Defect formation energy, density of states near the Fermi level and maximum shift of a host atom across point defects in crystals that contain antimony

We calculate the defect formation energy, density of states near the Fermi level and maximum shift of a host atom of 14 point defects in crystals that contain antimony with PBEsol, running VASP 6.6.1, and collect the results in this table.

| crystal | crystal structure | defect | defect formation energy (eV) | DOS within 0.4 eV of the Fermi level (states/eV per atom) | max. shift of a host atom (Å) |
|---|---|---|---|---|---|
| SrCuSb | P6_3/mmc | Sr vacancy, cell of 23 atoms | 3.465 | 0.33 | 0.06 |
| TiGeSb | P4/nmm | Ge interstitial, cell of 25 atoms | 3.379 | 0.37 | 0.54 |
| SrTiNi2Sb2 | R3m | Ni-on-Sb antisite (4-fold site), cell of 24 atoms | 3.010 | 0.43 | 0.17 |
| Ga2SbAs | R3m | Sb vacancy (site 1 of 2), cell of 31 atoms | 2.314 | 0.14 | 0.46 |
| AlGaSbP | R3m | Al-on-P antisite, cell of 28 atoms | 1.995 | 0.21 | 0.14 |
| SbAs | R3m | As vacancy, cell of 31 atoms | 1.438 | 0.31 | 0.19 |
| BaPtSb | P-6m2 | Sb interstitial, cell of 25 atoms | 1.400 | 0.42 | 2.67 |
| In2Au2BiSb | P-4m2 | In vacancy (site 1 of 2), cell of 23 atoms | 1.073 | 0.42 | 0.23 |
| BaCd2Sb2 | P-3m1 | Cd interstitial, cell of 31 atoms | 0.974 | 0.13 | 0.11 |
| CaZn2Sb2 | P-3m1 | Zn vacancy, cell of 29 atoms | 0.907 | 0.20 | 0.17 |
| InSb | Cmcm | In vacancy (site 2 of 2), cell of 23 atoms | 0.689 | 0.41 | 3.04 |
| Pb5Sb | R32 | Pb vacancy (next to 10 Pb and 2 Sb), cell of 23 atoms | 0.451 | 0.55 | 0.14 |
| Al2InBSb4 | Pmm2 | B vacancy, cell of 31 atoms | -0.261 | 0.26 | 0.26 |
| HfTiCuSb3 | Pmm2 | H interstitial, cell of 25 atoms | -0.586 | 0.56 | 0.08 |

The H interstitial in HfTiCuSb3 shows the lowest defect formation energy (-0.586 eV), while the Sr vacancy in SrCuSb shows the highest (3.465 eV). Across these crystals, the density of states near the Fermi level and the defect formation energy do not relate in any obvious pattern. For the 3 crystals that contain indium, the defect formation energy averages 0.500 eV, compared with 1.704 eV for the rest.

Each defect energy describes a neutral defect whose atoms come from or go to the pure elements.